## Data set: distance to the site's neighbours and gap between filled and empty levels of point defects in crystals that contain oxygen

Each row holds one of 6 point defects in crystals that contain oxygen, with its distance to the site's neighbours and gap between filled and empty levels as calculated by r2SCAN in the unnamed code.

\begin{tabular}{lrrrr}
\hline
crystal & crystal structure & defect & mean distance to neighbours (Å) & gap between filled and empty levels (eV) \\
\hline
AlBiO3 & R3c & 12.5\% Sb & 2.369 & 3.240 \\
NbSbO4 & Pna2\_1 & 12.5\% Sn & 2.184 & 0.808 \\
BaNi2As2O8 & R-3 & In-doped, cell of 52 atoms & 2.146 & 0.000 \\
In2O3 & R-3c & 6.25\% Cu & 2.063 & 1.345 \\
MgZn5O6 & P3m1 & Ga-doped, cell of 36 atoms & 1.880 & 0.000 \\
In2Si2O7 & C2/m & H-doped, cell of 44 atoms & 1.497 & 0.000 \\
\hline
\end{tabular}

The gap between filled and empty levels and the distance to the site's neighbours tend to rise together: a larger gap between filled and empty levels usually comes with a larger distance to the site's neighbours. The tendency does not hold for In2O3 with 6.25% Cu and NbSbO4 with 12.5% Sn. Although In2O3 with 6.25% Cu has a larger gap between filled and empty levels (1.345 eV, against 0.808 eV for NbSbO4 with 12.5% Sn), its distance to the site's neighbours of 2.063 Å is smaller than the 2.184 Å of NbSbO4 with 12.5% Sn.